The table lists the band gap, effective hole mass, formation energy and effective electron mass of 11 crystals of space group P31m, calculated with PBE in GPAW.

| crystal | band gap (eV) | hole mass (mₑ) | formation energy (eV/atom) | electron mass (mₑ) |
|---|---|---|---|---|
| Pb6Te3SeS2 | 1.05 | 0.634 | -0.357 | 0.945 |
| Cs4Cu6Te5 | 1.90 | 1.743 | -0.438 | 0.517 |
| Cd6Te5Se | 0.52 | 0.160 | -0.482 | 0.054 |
| Cd6Te2SeS3 | 0.31 | 0.175 | -0.554 | 0.070 |
| Zn6Te3SeS2 | 0.35 | 0.220 | -0.565 | 0.106 |
| Cd6TeSe2S3 | 0.52 | 0.214 | -0.596 | 0.081 |
| Mg3Cd3Te5S | 1.28 | 0.300 | -0.729 | 0.123 |
| Mg2Zn3SnSe3S3 | 0.85 | 1.265 | -0.775 | 0.428 |
| Mg3Cd3TeS5 | 1.65 | 0.466 | -0.975 | 0.177 |
| Na2SO | 1.06 | 2.882 | -1.005 | 0.490 |
| Mg5ZnO6 | 2.95 | 1.129 | -2.420 | 0.330 |

The band gap ranges from 0.31 eV for Cd6Te2SeS3 to 2.95 eV for Mg5ZnO6. A larger effective hole mass mostly goes with a larger band gap in these crystals.

An exception is Mg2Zn3SnSe3S3: its effective hole mass is larger than that of Mg3Cd3Te5S (1.265 mₑ against 0.300 mₑ), yet its band gap is smaller (0.85 eV against 1.28 eV). A further exception is Na2SO. Its effective hole mass of 2.882 mₑ is larger than the 1.129 mₑ of Mg5ZnO6, yet its band gap of 1.06 eV is smaller than the 2.95 eV of Mg5ZnO6. For the 6 members that contain selenium, the mean band gap is 0.60 eV. For all other members it is 1.77 eV.